For 17 crystals that contain oxygen, we calculated the band gaps with r2SCAN+SOC, using the unnamed plane-wave code. The results are given below. Structural relaxation had been carried out with r2SCAN before the present calculations. Unlike the other columns, the mean atomic mass is derived from the formula rather than calculated.

| crystal | structure | band gap (eV) | mean atomic mass (u) |
|---|---|---|---|
| Lu2Si2O7 | C2/m | 5.229 | 47.1 |
| CsO2 | I4/mmm | 0.000 | 55.0 |
| BaZr2SnO6 | Pmm2 | 3.143 | 53.4 |
| Ba2IrO4 | I4/mmm | 0.000 | 75.8 |
| Ba2HfTiO6 | Fm-3m | 2.867 | 59.7 |
| La3Ta2N3O4 | I-4m2 | 0.000 | 73.7 |
| Si2GeO6 | C222 | 5.412 | 25.0 |
| ScAlSb2O6 | R3m | 3.692 | 41.1 |
| LiGaMo2O8 | P-1 | 3.950 | 33.0 |
| BaAuO2 | C2/m | 1.605 | 91.6 |
| ReMoO6 | P4/nmm | 0.000 | 47.3 |
| KLaNb2O6 | P4/mmm | 0.000 | 46.0 |
| Nb3SnPb2O9 | P-3m1 | 0.000 | 63.7 |
| Al2O3 | Pna2_1 | 5.994 | 20.4 |
| Ba2LuCu3O6 | P4/mmm | 0.000 | 61.4 |
| La2Ti2O7 | Cmc2_1 | 3.280 | 44.1 |
| HfTiO4 | P-4m2 | 2.807 | 48.4 |

Where the band gap is larger, the mean atomic mass is usually lower. Ba2HfTiO6 departs from this trend. Its band gap is larger than that of KLaNb2O6 (2.867 eV against 0.000 eV), yet its mean atomic mass is higher (59.7 u against 46.0 u).